### Computed lattice parameter a and density for crystals of space group Im-3m that contain rhodium

For 13 crystals of space group Im-3m that contain rhodium, we calculated lattice parameter a and density with r2SCAN in VASP 6.6.1. The results are in the table. The mean atomic mass is not a calculated result. It follows from the formula.

```
crystal    a (Å)  mean atomic mass (u)  density (g/cm³)
Al4Co3Rh   5.739                 48.45            6.810
Al4Ni3Rh   5.802                 48.36            6.577
Al4RhRu3   5.965                 64.26            8.042
Al4RhIr3   5.981                 98.44           12.223
Mg4AuRh3   6.240                 75.37            8.240
Mg4Au3Rh   6.431                 98.88            9.879
TiV3Rh12   7.580                 89.73           10.945
NbV3Rh12   7.606                 92.54           11.173
V3Rh12Sb   7.633                 94.34           11.270
ZrV3Rh12   7.639                 92.44           11.018
TaNb3Rh12  7.738                105.91           12.145
Ta3NbRh12  7.739                116.92           13.405
VRh12Sb3   7.784                103.20           11.625
```

Where the mean atomic mass is higher, the lattice parameter a is usually larger too. Mg4Au3Rh and ZrV3Rh12 break the trend. With 98.88 u, the mean atomic mass of Mg4Au3Rh is higher than the 92.44 u of ZrV3Rh12. The lattice parameter a of Mg4Au3Rh is smaller, though: 6.431 Å against 7.639 Å. The 4 crystals that contain aluminium have a mean lattice parameter a of 5.872 Å. For the others, the mean is 7.377 Å. Across the table, the lattice parameter a ranges from 5.739 Å for Al4Co3Rh to 7.784 Å for VRh12Sb3.